**Crystals that contain aluminium: density, mean nearest-neighbour distance, Fermi velocity and formation energy**

The density, mean nearest-neighbour distance, Fermi velocity and formation energy were calculated for 6 crystals that contain aluminium. The method is PBE+D3(BJ). The program is VASP 6.6.1.

```
crystal  structure  density (g/cm³)  mean nearest-neighbour distance (Å)  mean Fermi velocity (×10⁵ m/s)  formation energy (eV/atom)
AlAuO2      P4/mmm              8.4                                 2.02                             2.2                     -1.1025
Al2BiSb       P4mm              6.0                                 2.80                             4.7                      0.0870
NaAlSeO       Pmm2              3.1                                 2.14                             5.3                     -1.2482
Al3Au        Fm-3m              7.0                                 2.78                             9.5                     -0.0013
AlSb          R-3m              5.5                                 2.80                            11.1                      0.1874
Al2Cu       I4/mmm              4.6                                 2.61                            11.4                     -0.0856
```

The mean nearest-neighbour distance and the formation energy tend to rise together. A larger mean nearest-neighbour distance mostly goes with a higher formation energy. The tendency does not hold for NaAlSeO and AlAuO2. The mean nearest-neighbour distance of NaAlSeO is larger (2.14 Å, against 2.02 Å for AlAuO2). Its formation energy is lower (-1.2482 eV/atom, against -1.1025 eV/atom).